Point defects in crystals that contain molybdenum: outward shift of the neighbours and defect formation energy

Each row gives one of 12 point defects in crystals that contain molybdenum. The columns hold the outward shift of the neighbours and defect formation energy, as calculated with MACE-MPA-0+D3(BJ) in MACE.

| crystal | crystal structure | defect | mean outward shift of neighbours (Å) | defect formation energy (eV) |
|---|---|---|---|---|
| W2MoSe2S4 | P3m1 | Se vacancy (site 1 of 2), cell of 35 atoms | -0.1 | 2.585 |
| Mo2TeSe3 | P3m1 | Te-on-Se antisite (site 3 of 3), cell of 24 atoms | 0.0 | 0.686 |
| Mo4Te2Se3S3 | Pm | Se vacancy (site 2 of 3), cell of 23 atoms | 0.0 | 2.996 |
| Mo4TeSe3S4 | P3m1 | Se vacancy (site 1 of 3), cell of 35 atoms | 0.0 | 2.704 |
| WMo3S8 | Pmm2 | S vacancy (site 1 of 4), cell of 23 atoms | 0.0 | 3.185 |
| Mo4SeS7 | Cm | Se-on-S antisite (site 2 of 7), cell of 24 atoms | 0.0 | 0.474 |
| WMoS4 | Pm | S vacancy (site 2 of 4), cell of 35 atoms | 0.1 | 3.293 |
| WMoSe3S | P3m1 | S-on-W antisite, cell of 24 atoms | 0.1 | 4.566 |
| Mo4Se7S | P3m1 | Se-on-Mo antisite (site 1 of 4), cell of 36 atoms | 0.1 | 4.175 |
| Mo2Se3S | P-6m2 | Se-on-Mo antisite (site 2 of 3), cell of 36 atoms | 0.1 | 4.314 |
| WMoSe4 | Pmmn | Se-on-Mo antisite, cell of 24 atoms | 0.1 | 3.984 |
| Mo4Te3SeS4 | Cm | Te-on-Mo antisite (next to 4 S and 2 Te), cell of 24 atoms | 0.2 | 3.958 |

The highest defect formation energy here is 4.566 eV, for the S-on-W antisite in WMoSe3S. The lowest is 0.474 eV, for the Se-on-S antisite in Mo4SeS7. The outward shift of the neighbours and the defect formation energy tend to rise together. Some crystals do not follow this. The Te-on-Mo antisite in Mo4Te3SeS4 has a larger outward shift of the neighbours than the S-on-W antisite in WMoSe3S, at 0.2 Å against 0.1 Å. Yet its defect formation energy is lower, at 3.958 eV against 4.566 eV.

The defects are neutral. Their energies are for atoms exchanged with the pure elements.